Change in volume per atom, distance to the site's neighbours and maximum gap near the Fermi level in a set of point defects in crystals that contain silicon

What follows is a table of 16 point defects in crystals that contain silicon with their change in volume per atom, distance to the site's neighbours and maximum gap near the Fermi level. None of the values is measured. All were calculated at the r2SCAN+D3(BJ)-ATM level using the unnamed code.

| crystal | crystal structure | defect | change in volume (%) | mean distance to neighbours (Å) | max. gap near the Fermi level (eV) |
|---|---|---|---|---|---|
| In2Si2O7 | Fd-3m | Ga-doped, cell of 44 atoms | 2.063 | 1.956 | 2.47 |
| ZnAg2SiO4 | Pc | Cu-doped, cell of 32 atoms | −0.360 | 1.965 | 0.73 |
| ZnSiO3 | R-3 | 25% Sn | 6.873 | 2.017 | 3.85 |
| SiC | R3m | 3.57% Sb | 1.603 | 2.048 | 2.02 |
| Si3N4 | P31c | Au-doped, cell of 28 atoms | 3.247 | 2.076 | 2.14 |
| InSiTe3 | P-31m | S-doped, cell of 30 atoms | −1.427 | 2.136 | 0.67 |
| SrCu2SiS4 | I-42m | Ge-doped, cell of 32 atoms | 0.830 | 2.206 | 1.35 |
| SiO2 | I-42d | Se-doped, cell of 24 atoms | 4.702 | 2.231 | 4.81 |
| ZnCu2SiTe4 | I-42m | S-doped, cell of 32 atoms | −2.293 | 2.313 | 0.51 |
| CdSiP2 | I-42d | 25% Zn | −2.711 | 2.414 | 1.57 |
| MgCu2SiS4 | Pmn2_1 | In-doped, cell of 32 atoms | 2.839 | 2.435 | 2.12 |
| SrSiO3 | cubic perovskite | Y-doped, cell of 40 atoms | 1.712 | 2.535 | 3.72 |
| Zn2Si2As3P | C2 | In-doped, cell of 48 atoms | 1.357 | 2.552 | 1.40 |
| MgSiP2 | I-42d | In-doped, cell of 40 atoms | 0.026 | 2.566 | 1.58 |
| ZnCu2SiSe4 | I-4 | In-doped, cell of 32 atoms | 2.793 | 2.694 | 0.84 |
| Sr3SiO | Imma | Sb-doped, cell of 40 atoms | 0.355 | 3.626 | 0.35 |

As a rule, though not a strict one, the crystals with a larger maximum gap near the Fermi level are also those with a larger change in volume per atom. The tendency does not always hold. For CdSiP2 with 25% Zn the maximum gap near the Fermi level is 1.57 eV, for Sb-doped Sr3SiO it is 0.35 eV. The change in volume per atom of CdSiP2 with 25% Zn is −2.711 %, which is smaller than the 0.355 % of Sb-doped Sr3SiO. Among the crystals, 6 contain oxygen. Their mean maximum gap near the Fermi level is 2.65 eV, whereas that of the others is 1.42 eV.